### Results for films with (11-20) faces: minimum direct gap and mean nearest-neighbour distance

Below are calculated values of the minimum direct gap and mean nearest-neighbour distance for 9 films with (11-20) faces. The method is PBEsol, and the program is GPAW 26.7.0.

```
crystal,crystal structure,film,minimum direct gap (eV),mean nearest-neighbour distance (Å)
SnPbSe2(11-20),R-3m,8.5 Å,0.794,2.7818
ZnCdTe2(11-20),P3m1,4.4 Å,2.493,2.6012
KLiNb2Se4(11-20),P-3m1,8.8 Å,0.709,2.5782
Ge2SnSe2S(11-20),P3m1,7.9 Å,0.842,2.5424
Al2SbAs(11-20),P3m1,8.4 Å,1.296,2.4908
MgZnHgS3(11-20),P3m1,6.0 Å,1.980,2.3541
ZnCuTeS(11-20),R3m,7.6 Å,0.350,2.3014
GeSnPbC(11-20),R3m,4.1 Å,0.560,2.2520
Zn2BeS3(11-20),P3m1,7.3 Å,2.985,2.1620
```

For these crystals, the minimum direct gap and the mean nearest-neighbour distance appear unrelated.